## Band gaps of crystals of space group R-3m

Using VASP 6.6.1 and HSE06, the band gaps were calculated for 10 crystals of space group R-3m, as listed in the table below. The structures used here come from an earlier relaxation with LDA. Unlike the other columns, the mean atomic mass is not computed but simply read off from the formula.

| crystal | mean atomic mass (u) | band gap (eV) |
|---|---|---|
| Sb | 121.76 | 0.0 |
| Ba2Pt3O8 | 75.99 | 1.9 |
| As | 74.92 | 0.0 |
| Ga4Ge | 70.30 | 0.5 |
| KTlTeCl6 | 64.86 | 3.1 |
| Ca2Pt3O8 | 61.03 | 2.9 |
| K2BrCl | 48.39 | 6.1 |
| InAlN2 | 42.45 | 3.4 |
| Li5Br2Cl3 | 30.09 | 6.7 |
| ScAlN2 | 24.99 | 1.9 |

A higher mean atomic mass tends to come with a smaller band gap in this table. K2BrCl and ScAlN2 go against this: K2BrCl has a mean atomic mass of 48.39 u and ScAlN2 one of 24.99 u, but the band gap is 6.1 eV for K2BrCl and 1.9 eV for ScAlN2, so that of K2BrCl is larger. Splitting the table helps here: 3 crystals contain chlorine, with a mean band gap of 5.3 eV, against 1.5 eV for the others.